Formation energy, lattice parameter a and density of states near the Fermi level of crystals of space group P3m1 that contain nitrogen

This table brings together 14 crystals of space group P3m1 that contain nitrogen and reports their formation energy, lattice parameter a and density of states near the Fermi level, which we compute with PBEsol in Quantum ESPRESSO 7.5. The mean atomic mass does not come from the calculations but follows directly from the formula.

```
crystal     formation energy (eV/atom)  mean atomic mass (u)  a (Å)  DOS within 0.2 eV of the Fermi level (states/eV per atom)
Nb2V2CN3                       -0.9711                 42.72   2.84                                                      0.518
Nb2W2CN3                       -0.7788                 75.94   2.88                                                      0.251
Nb2WCN2                        -0.9155                 68.28   2.92                                                      0.197
TiMoN                          -1.0044                 52.61   2.99                                                      0.398
HfTi2CN2                       -1.6113                 52.37   3.08                                                      0.352
HfNbCN                         -1.1981                 74.35   3.10                                                      0.174
ZrNbCN                         -1.1818                 52.54   3.12                                                      0.199
Zr2VCN2                        -1.3837                 45.57   3.16                                                      0.393
MgCuNF                         -0.6641                 30.21   3.31                                                      1.175
Al2GaPN2                       -0.6238                 30.45   3.34                                                      0.101
Ga4AsN3                        -0.2800                 49.48   3.34                                                      0.161
AlBSbN                         -0.2242                 43.39   3.40                                                      0.106
AlGa3As2N2                     -0.2361                 51.75   3.54                                                      0.127
Ga3AsPN                        -0.1785                 54.85   3.68                                                      0.092
```

The table shows a tendency for the lattice parameter a to decrease as the density of states near the Fermi level increases. MgCuNF and Nb2WCN2 run against this trend: MgCuNF has the higher density of states near the Fermi level (1.175 states/eV per atom against 0.197 states/eV per atom), yet its lattice parameter a is larger, 3.31 Å against 2.92 Å. Of all entries, MgCuNF shows the highest density of states near the Fermi level (1.175 states/eV per atom), while Ga3AsPN shows the lowest (0.092 states/eV per atom).